# Table of band gap and effective electron mass for crystals that contain lead

Below are calculated values of band gap and effective electron mass for 14 crystals that contain lead. The calculations used r2SCAN in VASP 6.6.1. Structures were relaxed beforehand with PBE. The mean atomic mass needs no calculation. The formula fixes it.

| crystal | structure | band gap (eV) | mean atomic mass (u) | electron mass (mₑ) |
|---|---|---|---|---|
| Pb5Te4S | I4/mmm | 0.7 | 157.85 | 0.231 |
| SnPb4Se5 | I4/mmm | 0.4 | 134.24 | 0.142 |
| Cd2Pb8Te5S5 | Cm | 1.1 | 134.04 | 0.281 |
| Pb2SeS | R3m | 0.9 | 131.36 | 0.481 |
| LaTaPb2O6 | Pmm2 | 2.2 | 83.03 | 0.414 |
| CaPbO2 | Pmma | 1.9 | 69.82 | 0.274 |
| PbZrO3 | Amm2 | 3.1 | 69.28 | 0.361 |
| TiSnPb2O6 | Pm | 2.4 | 67.70 | 0.607 |
| KPb2IO6 | Fm-3m | 2.6 | 67.64 | 0.414 |
| Zn3PbS4 | R3m | 1.1 | 66.45 | 0.716 |
| SrSn2PbO6 | Pmm2 | 1.7 | 62.82 | 0.252 |
| K2Si2Pb2O7 | P-3 | 3.5 | 50.83 | 0.559 |
| CaNbCrPbO6 | F-43m | 1.6 | 48.82 | 0.636 |
| SiGePbO6 | P2 | 1.9 | 44.88 | 0.658 |

- Crystals with a larger effective electron mass mostly have a lower mean atomic mass. The tendency has exceptions.
- Pb2SeS has a larger effective electron mass than SrSn2PbO6, at 0.481 mₑ against 0.252 mₑ. Yet its mean atomic mass is higher, at 131.36 u against 62.82 u.
- Of all entries, Zn3PbS4 shows the largest effective electron mass (0.716 mₑ). The smallest effective electron mass belongs to SnPb4Se5 (0.142 mₑ).